### Volume per atom and formation energy of crystals of space group P6_3/mmc

Take 20 crystals of space group P6_3/mmc. Their volume per atom and formation energy were worked out with MACE-MPA-0 in MACE, and that is what the table shows. Unlike the other columns, the mean atomic mass follows from the formula alone.

| crystal | volume per atom (Å³) | formation energy (eV/atom) | mean atomic mass (u) |
|---|---|---|---|
| CdAuSn | 22.54 | -0.0498 | 143 |
| GdAlHg | 23.08 | -0.4546 | 128 |
| Ba3BiN | 35.84 | -0.7908 | 127 |
| HfPd3 | 16.18 | -0.8734 | 124 |
| BaZrTe3 | 34.35 | -1.2075 | 122 |
| AlW4C3 | 11.73 | 0.0482 | 100 |
| Ta3AlC2 | 13.15 | -0.6142 | 99 |
| Ru3Ge | 14.06 | 0.0525 | 94 |
| Mo3Ge | 14.93 | 0.0716 | 90 |
| LaVGe3 | 19.23 | -0.5770 | 82 |
| GaAuO2 | 12.64 | -1.2814 | 75 |
| GaCuSe2 | 23.42 | -0.2236 | 73 |
| FeGe | 17.35 | 0.3808 | 64 |
| Ba3LaRu2O9 | 15.82 | -2.3255 | 60 |
| Nb2AlC | 14.79 | -0.5657 | 56 |
| LiMgSn | 22.06 | -0.2490 | 50 |
| GaCuS2 | 19.62 | -0.3868 | 49 |
| Zn2In2O5 | 13.52 | -1.5868 | 49 |
| Ti4Al3C6 | 10.76 | -0.5438 | 26 |
| MnBeN2 | 7.31 | -0.2822 | 23 |

FeGe comes out with the highest formation energy in the table, 0.3808 eV/atom, while Ba3LaRu2O9 has the lowest, -2.3255 eV/atom. Knowing the mean atomic mass of a crystal here doesn't tell you much about its formation energy, since the two aren't related in any obvious way. The mean formation energy is -1.7312 eV/atom for the 3 crystals that contain oxygen and -0.3685 eV/atom for all the rest.